## Calculated electron affinity, ionisation energy and surface energy of films that contain lead

For 8 films that contain lead, the electron affinity, ionisation energy and surface energy were calculated with PBE using SIESTA 5.4.2. The results are given below.

| crystal | crystal structure | film | electron affinity (eV) | ionisation energy (eV) | surface energy (J/m²) |
|---|---|---|---|---|---|
| SnPbTe3(11-20) | R3m | 4.3 Å | 4.59 | 4.709 | 0.23 |
| SnPbSeS(11-20) | R3m | 4.3 Å | 3.19 | 4.602 | 0.19 |
| Pb3TeSeS(010) | Imm2 | 6.3 Å | 3.18 | 4.524 | 0.13 |
| PbF2(111) | fluorite | 3.5 Å | 3.10 | 6.654 | 0.37 |
| Sn4PbTe4Se(110) | I4mm | 9.6 Å | 3.85 | 4.385 | 0.17 |
| CdPb3S4(11-20) | R-3m | 8.3 Å | 3.19 | 4.830 | 0.30 |
| Sn2Pb3S5(010) | C2/m | 8.4 Å | 3.31 | 4.430 | 0.27 |
| PbTe(110) | rock salt | 4.6 Å | 3.49 | 4.737 | 0.20 |

- The surface energy is mostly higher where the ionisation energy is higher, though not in every case.
- The tendency does not hold for SnPbSeS(11-20) and Sn2Pb3S5(010). Although SnPbSeS(11-20) has the higher ionisation energy, 4.602 eV compared with 4.430 eV, its surface energy of 0.19 J/m² is lower than the 0.27 J/m² of Sn2Pb3S5(010).
- Sn4PbTe4Se(110) and Sn2Pb3S5(010) have nearly the same ionisation energy (4.385 eV and 4.430 eV), but their surface energy differs clearly: 0.17 J/m² against 0.27 J/m².